**Summary of calculated mean nearest-neighbour distance, minimum optical phonon frequency and maximum zone-centre phonon frequency without LO shift in crystals that contain scandium**

Below are 12 crystals that contain scandium with their mean nearest-neighbour distance, minimum optical phonon frequency and maximum zone-centre phonon frequency without LO shift, each calculated with SevenNet-0 using SevenNet.

| crystal | structure | mean nearest-neighbour distance (Å) | min. optical phonon at Γ (cm⁻¹) | max. phonon at Γ, no LO shift (cm⁻¹) |
|---|---|---|---|---|
| ScSi | Cmcm | 2.6010 | 76.3 | 350 |
| ScNiBi | half-Heusler | 2.7073 | 139.2 | 183 |
| ScBSb2 | Amm2 | 2.3854 | -300.7 | 592 |
| ScCd2Ru | Heusler | 2.9117 | 42.2 | 175 |
| ScAlAsP | Pmm2 | 2.4716 | 97.7 | 347 |
| YScAlN3 | Imm2 | 2.1608 | -212.7 | 601 |
| CaScGaC2 | P-4m2 | 2.3643 | -74.5 | 521 |
| ScBP2 | Amm2 | 2.0962 | -426.6 | 832 |
| ScInN2 | Pmmn | 2.2708 | 107.4 | 492 |
| LuScAl2O6 | Pmma | 1.9441 | -169.7 | 764 |
| YScAlN3 | I4mm | 2.0902 | -240.1 | 708 |
| Sc4Se3O3 | P2/m | 2.2566 | -96.1 | 484 |

- The mean nearest-neighbour distance spans from 1.9441 Å for LuScAl2O6 to 2.9117 Å for ScCd2Ru.
- In general, crystals with a larger mean nearest-neighbour distance have a lower maximum zone-centre phonon frequency without LO shift, although the relation is only approximate.
- The trend does not hold for ScBSb2 and Sc4Se3O3. With 2.3854 Å against 2.2566 Å, ScBSb2 has the larger mean nearest-neighbour distance, and still its maximum zone-centre phonon frequency without LO shift, at 592 cm⁻¹, is higher than that of Sc4Se3O3, at 484 cm⁻¹.

A word on reading the phonon table: frequencies are imaginary wherever a negative number is shown, and that tells us the structure is unstable in this form.